# Calculated formation energy, estimated Vickers hardness, elastic constant C13 and volume per atom of crystals of space group P3m1

The table lists the formation energy, estimated Vickers hardness, elastic constant C13 and volume per atom of 11 crystals of space group P3m1. All values were calculated with PET-OMAD-S in UPET.

| crystal | formation energy (eV/atom) | estimated Vickers hardness (GPa) | C13 (GPa) | volume per atom (Å³) |
|---|---|---|---|---|
| In3As2P | -0.19 | 4.0 | 31 | 27.3 |
| GaIn2As3 | -0.21 | 4.1 | 31 | 26.4 |
| Al3Ga2BSb6 | 0.06 | 4.4 | 27 | 27.0 |
| AlGaIn2As4 | -0.26 | 4.4 | 31 | 25.5 |
| Al2GaSb2P | -0.21 | 4.5 | 32 | 25.8 |
| Ge9Sn4C3 | 0.46 | 5.5 | 45 | 20.8 |
| Si4Ge3Sn2C3 | 0.40 | 8.3 | 52 | 17.3 |
| AlIn2N3 | -0.41 | 9.1 | 90 | 13.8 |
| GaB2P3 | -0.22 | 9.4 | 72 | 14.1 |
| B3Sb2As | 0.29 | 12.0 | 41 | 16.4 |
| Al2GaN3 | -1.18 | 16.5 | 86 | 10.8 |

In this table, the elastic constant C13 of AlIn2N3 is the highest, at 90 GPa. That of Al3Ga2BSb6 is the lowest, at 27 GPa. There is an inverse trend between the elastic constant C13 and the volume per atom. Crystals with a higher elastic constant C13 mostly show a smaller volume per atom. In3As2P and Al3Ga2BSb6 go against this trend. In3As2P has the higher elastic constant C13 of the two, 31 GPa against 27 GPa. Yet its volume per atom is larger: 27.3 Å³ against 27.0 Å³. The 4 crystals that contain arsenic have a mean elastic constant C13 of 34 GPa. The others have a mean of 58 GPa.